# Work function and surface energy of films that contain aluminium

Using r2SCAN in VASP 6.6.1, we obtained the work function and surface energy of 18 films that contain aluminium. The table shows them.

```json
[
  {"crystal": "Sc2AlIn2N5(100)", "crystal structure": "C2/m", "film": "13.7 Å", "work function (eV)": 5.2, "surface energy (J/m²)": 2.8},
  {"crystal": "AlAs(001)", "crystal structure": "rock salt", "film": "5.2 Å", "work function (eV)": 5.1, "surface energy (J/m²)": 0.4},
  {"crystal": "Al2NiPt(100)", "crystal structure": "I4/mmm", "film": "4.1 Å", "work function (eV)": 4.9, "surface energy (J/m²)": 1.6},
  {"crystal": "Al2Ru(100)", "crystal structure": "Fddd", "film": "8.2 Å", "work function (eV)": 4.7, "surface energy (J/m²)": 2.6},
  {"crystal": "AlPd(110)", "crystal structure": "P2_13", "film": "6.9 Å", "work function (eV)": 4.6, "surface energy (J/m²)": 1.8},
  {"crystal": "Al2Cu(111)", "crystal structure": "antifluorite", "film": "6.6 Å", "work function (eV)": 4.4, "surface energy (J/m²)": 1.4},
  {"crystal": "TaNb2Al9(001)", "crystal structure": "Immm", "film": "17.2 Å", "work function (eV)": 4.4, "surface energy (J/m²)": 2.1},
  {"crystal": "YAl2GaN4(010)", "crystal structure": "C2/m", "film": "4.6 Å", "work function (eV)": 4.3, "surface energy (J/m²)": 2.5},
  {"crystal": "V3Al2WC2(11-20)", "crystal structure": "P3m1", "film": "4.4 Å", "work function (eV)": 4.0, "surface energy (J/m²)": 2.8},
  {"crystal": "Ti5AlSb2(101)", "crystal structure": "I4/mcm", "film": "4.6 Å", "work function (eV)": 4.0, "surface energy (J/m²)": 1.6},
  {"crystal": "Ti4Al5Ag(110)", "crystal structure": "P4/mmm", "film": "4.0 Å", "work function (eV)": 3.9, "surface energy (J/m²)": 1.7},
  {"crystal": "LuAl3(0001)", "crystal structure": "P6_3/mmc", "film": "6.9 Å", "work function (eV)": 3.8, "surface energy (J/m²)": 1.3},
  {"crystal": "ZrAlNi(10-10)", "crystal structure": "P-62m", "film": "5.9 Å", "work function (eV)": 3.6, "surface energy (J/m²)": 2.3},
  {"crystal": "Sc3AlCu2(101)", "crystal structure": "P4/mmm", "film": "9.2 Å", "work function (eV)": 3.6, "surface energy (J/m²)": 1.7},
  {"crystal": "Ti4AlRu5(101)", "crystal structure": "P4/mmm", "film": "8.9 Å", "work function (eV)": 3.6, "surface energy (J/m²)": 3.1},
  {"crystal": "Sc2AlSi2(100)", "crystal structure": "P4/mbm", "film": "9.8 Å", "work function (eV)": 3.5, "surface energy (J/m²)": 1.5},
  {"crystal": "Sc4AlGaN6(010)", "crystal structure": "C2/m", "film": "4.6 Å", "work function (eV)": 3.1, "surface energy (J/m²)": 3.2},
  {"crystal": "ThAlRh(10-10)", "crystal structure": "P-62m", "film": "12.3 Å", "work function (eV)": 2.8, "surface energy (J/m²)": 1.5}
]
```

In this table, work function and surface energy show no clear relation. For work function, Sc2AlIn2N5(100) stands at the top with 5.2 eV. ThAlRh(10-10) stands at the bottom with 2.8 eV.